Using PET-OMat-S in UPET, we calculated the formation energy, density and mean nearest-neighbour distance of 17 crystals of space group R3m, and the results are collected in the table below. The figure for mean atomic mass is no product of the calculations: the formula fixes it.

| crystal | formation energy (eV/atom) | mean atomic mass (u) | density (g/cm³) | mean nearest-neighbour distance (Å) |
|---|---|---|---|---|
| HfTiN2 | -1.4871 | 63.59 | 7.833 | 2.038 |
| TaWN | -0.4275 | 126.27 | 16.388 | 2.176 |
| Hg6PbS7 | -0.1522 | 116.80 | 6.887 | 2.611 |
| Ti2Cu2Ag | 0.0992 | 66.14 | 7.212 | 2.717 |
| CsGeCl3 | -1.5294 | 62.38 | 3.040 | 2.702 |
| Ni3PtSn4 | -0.1610 | 105.75 | 9.830 | 2.656 |
| CdGeTeS | -0.2550 | 86.17 | 5.656 | 2.724 |
| La2CeIr9 | -0.5578 | 178.99 | 16.034 | 2.766 |
| Be3Hg2Se3S2 | -0.4631 | 72.92 | 5.815 | 2.284 |
| Cu4AgPdSn2 | -0.0308 | 88.24 | 9.274 | 2.704 |
| AlAuTe2 | -0.2286 | 119.79 | 6.277 | 2.668 |
| B5Sb2P3 | 0.0604 | 39.05 | 4.523 | 2.015 |
| YSc2Ga2N5 | -1.0893 | 38.83 | 5.632 | 2.234 |
| HfSiC2 | -0.0264 | 57.65 | 7.175 | 1.982 |
| ZnSnTeSe | -0.3381 | 97.67 | 5.092 | 2.689 |
| Si7Ge2Sn | 0.0763 | 46.06 | 3.418 | 2.405 |
| Li3Hf2Ir3B | -0.4601 | 107.25 | 12.775 | 2.231 |

Where the mean atomic mass is higher, the density is usually higher as well. The comparison of ZnSnTeSe with HfSiC2 goes against the trend. With 97.67 u to 57.65 u, ZnSnTeSe has the higher mean atomic mass, but with 5.092 g/cm³ to 7.175 g/cm³, its density is the lower of the two. Because density is the mean atomic mass divided by the volume per atom, a looser packing can cancel out heavier atoms. That is what happens with ZnSnTeSe: its volume per atom is 31.9 Å³, against 13.3 Å³ for HfSiC2, so it is the less dense crystal. For density, TaWN sits at the upper end of the table with 16.388 g/cm³ and CsGeCl3 at the lower end with 3.040 g/cm³. If the table is split in two, the 3 crystals that contain germanium average 4.038 g/cm³ in density, while the remaining ones average 8.625 g/cm³.